Films with (010) faces: electron affinity, ionisation energy, minimum direct gap and surface energy

The table lists electron affinity, ionisation energy, minimum direct gap and surface energy for 14 films with (010) faces. All values are calculated with PBE in VASP 6.6.1.

```json
[
  {"crystal": "Ba6SiGeI4(010)", "crystal structure": "Fdd2", "film": "3.6 Å", "electron affinity (eV)": 2.1, "ionisation energy (eV)": 2.593, "minimum direct gap (eV)": 0.514, "surface energy (J/m²)": 0.29},
  {"crystal": "YSc2AlN4(010)", "crystal structure": "C2/m", "film": "8.0 Å", "electron affinity (eV)": 2.4, "ionisation energy (eV)": 3.380, "minimum direct gap (eV)": 0.961, "surface energy (J/m²)": 2.08},
  {"crystal": "Ca4AsPI2(010)", "crystal structure": "C2/m", "film": "6.5 Å", "electron affinity (eV)": 2.8, "ionisation energy (eV)": 3.534, "minimum direct gap (eV)": 0.728, "surface energy (J/m²)": 0.70},
  {"crystal": "Sr2CuO3(010)", "crystal structure": "Immm", "film": "8.0 Å", "electron affinity (eV)": 3.0, "ionisation energy (eV)": 3.601, "minimum direct gap (eV)": 0.570, "surface energy (J/m²)": 0.87},
  {"crystal": "Sc3InN4(010)", "crystal structure": "P2_1/m", "film": "8.1 Å", "electron affinity (eV)": 3.0, "ionisation energy (eV)": 3.770, "minimum direct gap (eV)": 0.740, "surface energy (J/m²)": 2.31},
  {"crystal": "AlGa3Bi2As2(010)", "crystal structure": "Cm", "film": "10.8 Å", "electron affinity (eV)": 4.1, "ionisation energy (eV)": 4.498, "minimum direct gap (eV)": 0.411, "surface energy (J/m²)": 0.37},
  {"crystal": "Ge3TeSeS(010)", "crystal structure": "Cm", "film": "10.0 Å", "electron affinity (eV)": 4.2, "ionisation energy (eV)": 4.979, "minimum direct gap (eV)": 0.734, "surface energy (J/m²)": 0.21},
  {"crystal": "Ca2PbO4(010)", "crystal structure": "Pbam", "film": "19.8 Å", "electron affinity (eV)": 3.6, "ionisation energy (eV)": 5.116, "minimum direct gap (eV)": 1.686, "surface energy (J/m²)": 0.98},
  {"crystal": "Mg2ZnO3(010)", "crystal structure": "C2/m", "film": "9.1 Å", "electron affinity (eV)": 3.7, "ionisation energy (eV)": 5.160, "minimum direct gap (eV)": 1.491, "surface energy (J/m²)": 1.76},
  {"crystal": "MgSiN2(010)", "crystal structure": "Pna2_1", "film": "16.2 Å", "electron affinity (eV)": 2.5, "ionisation energy (eV)": 5.481, "minimum direct gap (eV)": 3.208, "surface energy (J/m²)": 1.93},
  {"crystal": "NaAlO2(010)", "crystal structure": "Pna2_1", "film": "10.6 Å", "electron affinity (eV)": 2.6, "ionisation energy (eV)": 5.639, "minimum direct gap (eV)": 3.079, "surface energy (J/m²)": 1.37},
  {"crystal": "ZnCdHgS3(010)", "crystal structure": "Cm", "film": "4.1 Å", "electron affinity (eV)": 4.0, "ionisation energy (eV)": 5.903, "minimum direct gap (eV)": 1.900, "surface energy (J/m²)": 0.21},
  {"crystal": "Cd4SeS3(010)", "crystal structure": "Cm", "film": "10.6 Å", "electron affinity (eV)": 4.3, "ionisation energy (eV)": 5.961, "minimum direct gap (eV)": 1.619, "surface energy (J/m²)": 0.29},
  {"crystal": "LiAg3Br4(010)", "crystal structure": "C2/m", "film": "8.2 Å", "electron affinity (eV)": 4.0, "ionisation energy (eV)": 6.010, "minimum direct gap (eV)": 2.029, "surface energy (J/m²)": 0.01}
]
```

The largest minimum direct gap belongs to MgSiN2(010) at 3.208 eV, the smallest minimum direct gap to AlGa3Bi2As2(010) at 0.411 eV. Crystals with a higher ionisation energy mostly have a larger minimum direct gap. Against the trend, AlGa3Bi2As2(010) has a higher ionisation energy than YSc2AlN4(010), 4.498 eV against 3.380 eV, while its minimum direct gap of 0.411 eV is smaller than the 0.961 eV of YSc2AlN4(010). A further exception: although the ionisation energy of Cd4SeS3(010) (5.961 eV) is higher than that of MgSiN2(010) (5.481 eV), the minimum direct gap of Cd4SeS3(010) (1.619 eV) is smaller than that of MgSiN2(010) (3.208 eV).